**Results for crystals of space group Fd-3m that contain nitrogen: lattice parameter a, density and formation energy**

This table gives the lattice parameter a, density and formation energy of 6 crystals of space group Fd-3m that contain nitrogen as calculated with PET-MAD-S 1.6 in UPET 0.3.1. Unlike the other columns, the mean atomic mass needs no calculation. It is fixed by the chemical formula.

| crystal | mean atomic mass (u) | a (Å) | density (g/cm³) | formation energy (eV/atom) |
|---|---|---|---|---|
| Hf3N4 | 84.5 | 9.01 | 10.726 | -1.932 |
| ZrNbN2 | 53.0 | 9.02 | 7.671 | -1.544 |
| Zr2CN | 52.1 | 9.31 | 6.874 | -1.587 |
| Zr3N4 | 47.1 | 9.12 | 5.771 | -1.852 |
| Ge3N4 | 39.1 | 8.21 | 6.582 | -0.078 |
| Si3N4 | 20.0 | 7.73 | 4.037 | -1.144 |

The formation energy spans from -1.932 eV/atom for Hf3N4 to -0.078 eV/atom for Ge3N4. The formation energy and the mean atomic mass move mostly in opposite directions: a higher formation energy usually goes with a lower mean atomic mass. ZrNbN2 and Zr3N4 go against this tendency: ZrNbN2 has the higher formation energy (-1.544 eV/atom against -1.852 eV/atom), yet its mean atomic mass is higher, 53.0 u against 47.1 u. The 3 crystals that contain zirconium have a mean formation energy of -1.661 eV/atom, the others one of -1.051 eV/atom.